# Crystals of two elements: calculated volume per atom and density

For 10 crystals of two elements, the volume per atom and density were calculated with PBE using VASP, and the results are collected in the table below. Note on the mean atomic mass: it follows from the composition and is not an output of the calculations.

```
crystal	structure	mean atomic mass (u)	volume per atom (Å³)	density (g/cm³)
PtAs	Fd-3m	135.0	16.97	13.2
Pb2Cl	cubic Laves	149.9	32.13	7.8
Sn2C3	P-4m2	54.7	13.62	6.7
PbSe	P6_3/mmc	143.1	36.77	6.5
AlCo3	Im-3m	50.9	13.26	6.4
AsSe2	cubic Laves	77.6	21.29	6.1
LaAs	rock salt	106.9	29.69	6.0
Cd2Se5	R-3m	88.5	25.42	5.8
Ga2F3	P-3m1	39.3	14.46	4.5
Al6O	Im-3	25.4	25.17	1.7
```

On the whole, the density tends to rise with the mean atomic mass. For LaAs and Sn2C3 the pattern is reversed: LaAs has the higher mean atomic mass (106.9 u vs 54.7 u) but the lower density (6.0 g/cm³ vs 6.7 g/cm³). Since the atoms of LaAs take up more room (29.69 Å³ per atom against 13.62 Å³ for Sn2C3), LaAs ends up less dense than Sn2C3, even with heavier atoms. Cd2Se5 and AlCo3 provide a further counter-example. The mean atomic mass is higher for Cd2Se5 than for AlCo3, at 88.5 u and 50.9 u respectively, whereas the density of Cd2Se5 (5.8 g/cm³) is lower than that of AlCo3 (6.4 g/cm³). Cd2Se5 has the heavier atoms, yet AlCo3 is the denser crystal. This comes from the larger volume per atom of Cd2Se5, 25.42 Å³ against 13.26 Å³. Averaged over the 3 crystals that contain arsenic, the density is 8.4 g/cm³. The remaining crystals average 5.6 g/cm³. At 13.2 g/cm³, the density of PtAs is the highest in the set. At the other end, Al6O has a density of 1.7 g/cm³.